**A table of electron affinity, minimum direct gap and ionisation energy for films that contain aluminium**

This table covers 6 films that contain aluminium. For each, it gives the electron affinity, minimum direct gap and ionisation energy, calculated with revPBE+D3(BJ) in SIESTA. Before these calculations, all structures had been relaxed with PBEsol.

```
crystal             crystal structure   film  electron affinity (eV)  minimum direct gap (eV)  ionisation energy (eV)
LiAlO2(001)                  P4_12_12  9.4 Å                     2.3                     3.96                    6.23
AlGa2AsP2(010)                     Cm  3.9 Å                     3.4                     2.12                    5.36
Al3In2As2P3(11-20)                R3m  8.1 Å                     3.9                     1.63                    5.26
AlB2N3(11-20)                    P3m1  8.2 Å                     2.9                     2.44                    5.12
AlGaInN3(100)                    P2_1  4.9 Å                     3.9                     0.91                    4.77
GaAlSb2(11-20)                    R3m  4.3 Å                     3.4                     1.49                    4.72
```

On average, the electron affinity is 3.6 eV for the 3 crystals that contain gallium. For the rest, it is 3.0 eV. The minimum direct gap largely runs against the electron affinity. Crystals with a larger electron affinity mostly show a smaller minimum direct gap. Al3In2As2P3(11-20) and GaAlSb2(11-20) go against this trend. The electron affinity of Al3In2As2P3(11-20) is larger (3.9 eV against 3.4 eV). Yet its minimum direct gap is larger: 1.63 eV against 1.49 eV.